**Calculated values of Fermi velocity, Poisson's ratio and elastic constant C11 for crystals of space group I4mm**

We calculated the Fermi velocity, Poisson's ratio and elastic constant C11 of 9 crystals of space group I4mm with PBEsol as implemented in VASP, and the values are collected in the table.

| crystal | mean Fermi velocity (×10⁵ m/s) | Poisson's ratio | C11 (GPa) |
|---|---|---|---|
| CoNiCu | 3.189 | 0.30 | 365.4 |
| CrAlMo | 2.775 | 0.29 | 331.6 |
| VWGe | 3.353 | 0.32 | 322.7 |
| TiAlCo | 2.336 | 0.29 | 259.8 |
| VSiGe | 4.882 | 0.19 | 250.6 |
| MnFeCo | 2.767 | 0.25 | 231.9 |
| HfTiAg | 4.028 | 0.32 | 198.1 |
| TiAlAg | 3.769 | 0.28 | 195.4 |
| YNbPd | 2.583 | 0.32 | 126.4 |

The Poisson's ratio and the Fermi velocity did not show any consistent trend with respect to each other in this set.